The values of effective hole mass and static permittivity in this table are calculated, not measured. They come from r2SCAN runs in the unnamed code for 10 crystals that contain carbon.

```
crystal          hole mass (mₑ)  static relative permittivity
CuSeCN (P6_3mc)           0.581                           5.4
SiC (P3m1)                0.604                           9.9
SiC (P6_3mc)              0.599                          10.0
SiC (wurtzite)            0.695                          10.0
La4C4S3O (Cm)             2.510                          16.6
YAlCO (P6_3mc)            0.626                          17.4
TiSiC2 (P3m1)             0.670                          17.7
YGaCO (P6_3mc)            0.472                          18.7
YInCO (P6_3mc)            0.531                          20.0
YScCO (P6_3mc)            1.180                          21.0
```

These data show no clear trend of static permittivity with effective hole mass. Of all entries, La4C4S3O shows the largest effective hole mass (2.510 mₑ). The smallest effective hole mass belongs to YGaCO (0.472 mₑ). Along YAlCO 0.626 mₑ, YGaCO 0.472 mₑ, YInCO 0.531 mₑ, only one element changes, each time to the next one down its group. The effective hole mass goes up at some steps and down at others.